A table of lattice parameter a and density for crystals of the ReO3 type

For 14 crystals of the ReO3 type, the lattice parameter a and density given below were calculated with PET-OMAD-S in UPET. The mean atomic mass is independent of the calculations, being determined by the formula.

| crystal | mean atomic mass (u) | a (Å) | density (g/cm³) |
|---|---|---|---|
| AlF3 | 20.99 | 3.6138 | 3.0 |
| OsO3 | 59.56 | 3.7280 | 7.6 |
| ReO3 | 58.55 | 3.7480 | 7.4 |
| MoO3 | 35.99 | 3.7910 | 4.4 |
| WO3 | 57.96 | 3.8058 | 7.0 |
| ScF3 | 25.49 | 4.0231 | 2.6 |
| InF3 | 42.95 | 4.1459 | 4.0 |
| LuF3 | 57.99 | 4.3033 | 4.8 |
| YF3 | 36.48 | 4.3336 | 3.0 |
| BiF3 | 66.49 | 4.5223 | 4.8 |
| MoS3 | 48.03 | 4.6331 | 3.2 |
| WS3 | 70.00 | 4.6402 | 4.7 |
| MoSe3 | 83.22 | 4.8796 | 4.8 |
| WSe3 | 105.19 | 4.8850 | 6.0 |

Ordered by density, the crystals fall roughly into the same order of mean atomic mass. The trend does not hold for WO3 relative to WS3. The density is higher for WO3 (7.0 g/cm³) than for WS3 (4.7 g/cm³), while the mean atomic mass is lower for WO3 (57.96 u) than for WS3 (70.00 u).

The volume per atom of WS3 is 24.978 Å³, against 13.781 Å³ for WO3. This larger volume more than offsets the heavier atoms of WS3, so WS3 is the less dense of the two, density being mean atomic mass over volume per atom. Of the crystals listed, 4 contain oxygen. Their density averages 6.6 g/cm³, that of the others 4.1 g/cm³.